# Crystals that contain caesium: calculated formation energy and band gap

For 12 crystals that contain caesium we collect here the formation energy and band gap, obtained from calculations with PBE in GPAW 26.7.0.

```
crystal     structure  formation energy (eV/atom)  band gap (eV)
CsLaTi2O6      P4/mmm                     -2.8837            1.6
Cs3RbF4          Cmmm                     -2.6289            5.2
CsNaTa2O6      P4/mmm                     -2.4821            2.0
CsSrBr3          Pnma                     -2.1334            4.5
CsLiBr2        P4/mmm                     -1.4944            2.8
CsPbBr3          Amm2                     -1.4117            1.9
Cs2ZnSnBr6       I4/m                     -1.3129            1.1
Cs4SnPCl3       P-6m2                     -1.2311            0.0
Cs2Te3         Cmc2_1                     -0.7625            0.5
Cs5AuSb2         R-3m                     -0.4648            0.7
CsRbAu2       Heusler                     -0.3054            0.7
CsSb2Se6        Fd-3m                     -0.1818            0.0
```

Crystals with a higher formation energy mostly show a smaller band gap, even if a few do not follow this pattern. The tendency breaks down for CsSrBr3 and CsLaTi2O6: CsSrBr3 has the higher formation energy of the two (-2.1334 eV/atom against -2.8837 eV/atom), yet its band gap (4.5 eV) is larger than that of CsLaTi2O6 (1.6 eV).